Calculated band gaps for crystals of three elements

This table collects calculated band gaps for 12 crystals of three elements. The method throughout is G0W0@PBE, and the program is ABINIT. All structures were first relaxed with PBEsol. Only then were the listed properties calculated, with a different method. The mean atomic mass is not a result of the calculations. It follows directly from the chemical formula.

| crystal | mean atomic mass (u) | band gap (eV) |
|---|---|---|
| AgBiF4 (Cmmm) | 65 | 4.05 |
| HfSiO4 (Cmmm) | 45 | 3.84 |
| BaTiO3 (P4mm) | 47 | 3.29 |
| Sr3SbN (Pm-3m) | 80 | 0.33 |
| CsRbH2 (P4/mmm) | 55 | 4.46 |
| Cs3BrCl2 (P-6m2) | 92 | 6.90 |
| RbNbO3 (P4mm) | 45 | 3.20 |
| CsCdF3 (cubic perovskite) | 60 | 6.18 |
| YAlN2 (P3m1) | 36 | 2.50 |
| CaHfS3 (P3m1) | 63 | 2.20 |
| ScBiO3 (P3m1) | 60 | 1.90 |
| ScInN2 (P4/mmm) | 47 | 1.10 |

Of the crystals listed, Cs3BrCl2 has the largest band gap, at 6.90 eV, and Sr3SbN has the smallest band gap, at 0.33 eV. Knowing the mean atomic mass of a crystal here tells one little about its band gap. Of the crystals listed, 3 contain caesium. Their mean band gap is 5.85 eV, while that of the others is 2.49 eV.